### Results for crystals that contain hafnium, elastic constant C44, Poisson's ratio, formation energy and longitudinal speed of sound

This log entry collects the elastic constant C44, Poisson's ratio, formation energy and longitudinal speed of sound of 13 crystals that contain hafnium, calculated at the PET-OMat-S level in UPET.

| crystal | C44 (GPa) | Poisson's ratio | formation energy (eV/atom) | longitudinal speed of sound (km/s) |
|---|---|---|---|---|
| Hf3C2N (I4/mmm) | 164 | 0.2054 | −1.333 | 6.12 |
| Hf3SiN4 (Pm-3m) | 57 | 0.3156 | −1.208 | 5.55 |
| BaHfPCl (R3m) | 19 | 0.2954 | −1.208 | 3.27 |
| HfIrSi (P-62m) | 104 | 0.2892 | −1.055 | 4.99 |
| HfNb6N7 (R-3m) | 159 | 0.3416 | −1.043 | 6.66 |
| BaHfAs2 (R-3m) | 52 | 0.2575 | −1.033 | 4.00 |
| Hf3Ti3Al6C10 (P-3m1) | 154 | 0.2036 | −0.564 | 7.82 |
| HfAlPd (half-Heusler) | 5 | 0.4551 | −0.532 | 3.73 |
| HfTiGe2 (R-3m) | 72 | 0.3571 | −0.525 | 4.28 |
| HfNiSi2 (P4/mmm) | 60 | 0.3224 | −0.436 | 4.92 |
| Sc3HfRu8 (R3m) | 43 | 0.3848 | −0.339 | 5.30 |
| HfInFeCo (F-43m) | 94 | 0.2550 | −0.177 | 4.93 |
| HfAg3 (P6_3/mmc) | 30 | 0.3709 | 0.128 | 3.61 |

Sorting by elastic constant C44 roughly sorts by longitudinal speed of sound as well, with a higher elastic constant C44 usually meaning a higher longitudinal speed of sound. Not every pair follows the tendency. The elastic constant C44 of HfTiGe2 is higher than that of Sc3HfRu8 (72 GPa versus 43 GPa), while its longitudinal speed of sound of 4.28 km/s is lower than the 5.30 km/s of Sc3HfRu8. Of all entries, Hf3C2N comes out with the highest elastic constant C44 (164 GPa) and HfAlPd with the lowest elastic constant C44 (5 GPa).